# Elastic constant C13, longitudinal speed of sound and bulk modulus of crystals of space group P4/mmm that contain oxygen

For 8 crystals of space group P4/mmm that contain oxygen, we calculated the elastic constant C13, longitudinal speed of sound and bulk modulus with MACE-MPA-0, using MACE. The results are collected in the table below. These results do not indicate whether the crystals can all be made. Some of them have so far existed only on paper.

| crystal | C13 (GPa) | longitudinal speed of sound (km/s) | bulk modulus (GPa) |
|---|---|---|---|
| SrTi2SnO6 | 115 | 7.49 | 179.4 |
| Ca2TiSnO6 | 96 | 8.03 | 169.1 |
| Ba2TiSnO6 | 91 | 6.41 | 145.8 |
| Sr2TiSnO6 | 86 | 7.09 | 154.6 |
| Ba2SrZr3O9 | 80 | 6.84 | 151.7 |
| Ca2ZrHfO6 | 79 | 7.27 | 165.9 |
| K2TaNbO6 | 72 | 7.42 | 167.0 |
| SrCdO2 | 57 | 5.31 | 98.4 |

Among these crystals, Ca2TiSnO6 has the highest longitudinal speed of sound, 8.03 km/s, and SrCdO2 the lowest, 5.31 km/s. Crystals with a higher bulk modulus tend to have a higher longitudinal speed of sound as well, although the trend is not strict. An example that departs from the trend is SrTi2SnO6. Its bulk modulus of 179.4 GPa lies above the 169.1 GPa of Ca2TiSnO6, yet its longitudinal speed of sound is lower: 7.49 km/s against 8.03 km/s. In the series Ca2TiSnO6 8.03 km/s, Sr2TiSnO6 7.09 km/s, Ba2TiSnO6 6.41 km/s, only one element changes, moving down a group of the periodic table, and the longitudinal speed of sound falls at each step.